Calculations with LDA in GPAW supply the density of states near the Fermi level, volume per atom and formation energy of 8 crystals that contain gallium, which the following table sets side by side. We take the mean atomic mass straight from each formula rather than from the calculations.

```
crystal               DOS within 0.2 eV of the Fermi level (states/eV per atom)  mean atomic mass (u)  volume per atom (Å³)  formation energy (eV/atom)
YGaPb (half-Heusler)                                                      0.700                   122                 25.44                       -0.26
GaSb (NiAs type)                                                          0.558                    96                 22.63                        0.04
GaAs (rock salt)                                                          0.535                    72                 18.30                       -0.06
NaZn2Ga2 (I4/mmm)                                                         0.412                    59                 17.59                       -0.05
AlGaNi2 (Heusler)                                                         0.404                    54                 11.46                       -0.57
GaS (NiAs type)                                                           0.273                    51                 17.18                       -0.52
Ga2Ge2S5 (P-3m1)                                                          0.126                    49                 18.22                       -0.53
LiGaNi (P-62m)                                                            0.410                    45                 11.93                       -0.29
```

Crystals with a higher mean atomic mass mostly have a higher density of states near the Fermi level as well. With a mean atomic mass of 51 u, GaS outranks LiGaNi at 45 u. Its density of states near the Fermi level, however, comes out lower: 0.273 states/eV per atom for GaS against 0.410 states/eV per atom for LiGaNi. The density of states near the Fermi level ranges from 0.126 states/eV per atom for Ga2Ge2S5 up to 0.700 states/eV per atom for YGaPb.